### Table of mean nearest-neighbour distance and work function for films that contain vanadium

The values in the following table are the mean nearest-neighbour distance and work function of 14 films that contain vanadium. I obtained them from PBE calculations carried out in VASP 6.6.1.

```
crystal,crystal structure,film,mean nearest-neighbour distance (Å),work function (eV)
VW3Si8(010),Immm,7.9 Å,2.532,4.404
VMoN2(11-20),P-6m2,5.6 Å,2.006,4.311
VN(11-20),P6_3/mmc,6.9 Å,1.959,3.787
NbVP2(010),Imm2,6.6 Å,2.425,4.271
TaVC2(110),P4/mmm,8.7 Å,2.076,3.815
VO2(001),P4_2/mnm,4.3 Å,1.812,4.935
VAs(001),Pnma,12.5 Å,2.449,4.647
HfVPb(001),–,"7 Å, Pb at the surface",2.826,3.645
VMo4(010),Fmmm,8.9 Å,2.632,4.577
VB2(11-20),–,"8 Å, V at the surface",1.898,5.194
TiVSi3Ge(100),C2,8.3 Å,2.489,4.289
Ta2VC3(001),–,"14 Å, Ta at the surface",2.138,3.980
VCoSi(110),–,"12 Å, Si at the surface",2.294,4.407
TiVW2N2(100),Imm2,6.3 Å,2.037,3.946
```

- In this table the work function and the mean nearest-neighbour distance show no clear relation.
- A near match in work function (4.311 eV for VMoN2(11-20), 4.289 eV for TiVSi3Ge(100)) does not bring a match in mean nearest-neighbour distance, which is 2.006 Å and 2.489 Å respectively.
- The work function ranges from 3.645 eV for HfVPb(001) to 5.194 eV for VB2(11-20).